Below are the effective electron mass, band gap and effective hole mass for 12 crystals of space group R3m that contain sulfur. All values come from PBE+D3(BJ) calculations that I ran in VASP.

\begin{tabular}{lrrr}
\hline
crystal & electron mass (mₑ) & band gap (eV) & hole mass (mₑ) \\
\hline
W3MoS8 & 0.568 & 0.875 & 0.65 \\
K4PbCS & 1.811 & 0.989 & 4.96 \\
Al4Se3S & 0.451 & 1.199 & 0.46 \\
YBiSe2S & 0.275 & 1.199 & 0.84 \\
InBi2SbS6 & 0.230 & 0.626 & 0.63 \\
Bi3SbS6 & 0.214 & 0.442 & 0.34 \\
InBi3Se3S3 & 0.179 & 0.459 & 0.58 \\
CdSnS2 & 0.568 & 0.581 & 0.43 \\
ZnIn2S4 & 0.112 & 0.304 & 0.28 \\
BiSbSe2S & 0.260 & 0.376 & 0.44 \\
Sc3InSe3S3 & 0.583 & 1.190 & 0.64 \\
Ga4Se3S & 0.136 & 0.922 & 0.26 \\
\hline
\end{tabular}

Of all entries, K4PbCS shows the largest effective hole mass (4.96 mₑ), while Ga4Se3S shows the smallest effective hole mass (0.26 mₑ). The data show a positive link between effective hole mass and effective electron mass, although some crystals may not follow it. I find that InBi2SbS6 and CdSnS2 break the tendency. InBi2SbS6 has the larger effective hole mass (0.63 mₑ to 0.43 mₑ), while its effective electron mass, 0.230 mₑ, is smaller than that of CdSnS2, 0.568 mₑ. As usual with PBE+D3(BJ), these band gaps are probably smaller than measured ones.